## Defect formation energy, maximum shift of a host atom, maximum gap near the Fermi level and outward shift of the neighbours across point defects in crystals that contain tungsten

Below are 16 point defects in crystals that contain tungsten with their defect formation energy, maximum shift of a host atom, maximum gap near the Fermi level and outward shift of the neighbours, each calculated with PBE+D3(BJ) using VASP 6.6.1.

```
crystal,crystal structure,defect,defect formation energy (eV),max. shift of a host atom (Å),max. gap near the Fermi level (eV),mean outward shift of neighbours (Å)
W4TeSe7,Pm,"Se vacancy (site 7 of 7), cell of 23 atoms",3.33,0.14,0.420,-0.1
W3MoSe6S2,P3m1,"Se vacancy (site 3 of 6), cell of 35 atoms",3.00,0.09,0.433,-0.1
W3Se2S4,P3m1,"S vacancy (site 1 of 4), cell of 35 atoms",3.56,0.06,0.306,-0.1
WMoSeS3,P3m1,"S vacancy (site 2 of 6), cell of 35 atoms",3.47,0.05,0.473,0.0
WMoSe3S,P3m1,"S vacancy, cell of 23 atoms",3.78,0.05,0.473,0.0
WSeS,P-3m1,"S vacancy, +1.5% biaxial strain in the (0001) plane, cell of 23 atoms",3.84,0.05,0.365,0.0
WTeSe,P-6m2,"Se-on-Te antisite, cell of 24 atoms",-0.79,0.04,0.768,0.0
W5Se4S6,Cm,"S vacancy (site 5 of 6), cell of 29 atoms",3.50,0.10,0.577,0.0
WMo3S8,Pmm2,"S vacancy (site 3 of 4), cell of 23 atoms",3.36,0.04,0.279,0.0
W2Mo2Se3S5,P3m1,"S vacancy (site 5 of 5), cell of 35 atoms",3.59,0.03,0.485,0.0
WMoS4,P-3m1,"W-on-Mo antisite, cell of 48 atoms",0.16,0.00,0.793,0.0
WMoSe4,P-6m2,"W-on-Mo antisite, +0.75% biaxial strain in the (0001) plane, cell of 24 atoms",0.35,0.00,0.787,0.0
WMo3Te2Se6,P3m1,"W-on-Mo antisite (site 1 of 3), cell of 36 atoms",0.48,0.01,0.435,0.0
W2Se3S,P3m1,"S-on-W antisite (next to 6 Se), cell of 24 atoms",4.55,0.20,0.225,0.0
WSe2,P6_3/mmc,"Se-on-W antisite, +1% biaxial strain in the (0001) plane, cell of 24 atoms",2.95,0.15,0.340,0.1
W2TeSe3,P3m1,"Se-on-W antisite (next to 6 Se), cell of 24 atoms",4.40,0.17,0.300,0.1
```

The maximum gap near the Fermi level is largest for the W-on-Mo antisite in WMoS4 (0.793 eV) and smallest for the S-on-W antisite in W2Se3S (0.225 eV). Maximum shift of a host atom and maximum gap near the Fermi level mostly move in opposite directions here. The S vacancy in W5Se4S6 runs against this: its maximum shift of a host atom is larger than that of the S vacancy in WMo3S8 (0.10 Å against 0.04 Å), but its maximum gap near the Fermi level is larger (0.577 eV against 0.279 eV).

Only neutral defects are considered, and atoms are exchanged with the pure elements in computing their energies.